Crystals that contain scandium: densities

Below are 12 crystals that contain scandium with their densities. The values come from LDA calculations run in CP2K 2026.2. The mean atomic mass comes from the formula alone, not from the calculations.

```
crystal     structure  mean atomic mass (u)  density (g/cm³)
ScGeSb3Te7       P3m1                   115             6.40
ScAlGaInN4         Cm                    39             6.38
ScGaTe2H2        Pmm2                    62             5.92
ScGaCu2O4        C2/m                    38             5.51
LaYScAlO6          R3                    40             5.50
Y2Sc5InN8        Cmmm                    39             5.49
Sc6GaInN8        C2/m                    35             5.39
Sc3GaN4          Pmmm                    33             5.14
Sc3Ga2InN6       P3m1                    39             4.98
Sc2AlN3        I4/mmm                    26             4.36
Sc2O3            Pbcn                    28             4.23
Sc3GaN4         P-43m                    33             4.10
```

As a rule here, the mean atomic mass is higher in crystals whose density is higher. ScAlGaInN4 and LaYScAlO6 go against this. Although ScAlGaInN4 has the higher density of the two (6.38 g/cm³ and 5.50 g/cm³), its mean atomic mass of 39 u is lower than the 40 u of LaYScAlO6.

The volume per atom explains the difference. For LaYScAlO6 it is 11.9 Å³, for ScAlGaInN4 it is 10.2 Å³. That is enough to make LaYScAlO6 the less dense crystal, even with its heavier atoms. Among these crystals, ScGeSb3Te7 has the highest density (6.40 g/cm³) and Sc3GaN4 (P-43m) the lowest density (4.10 g/cm³).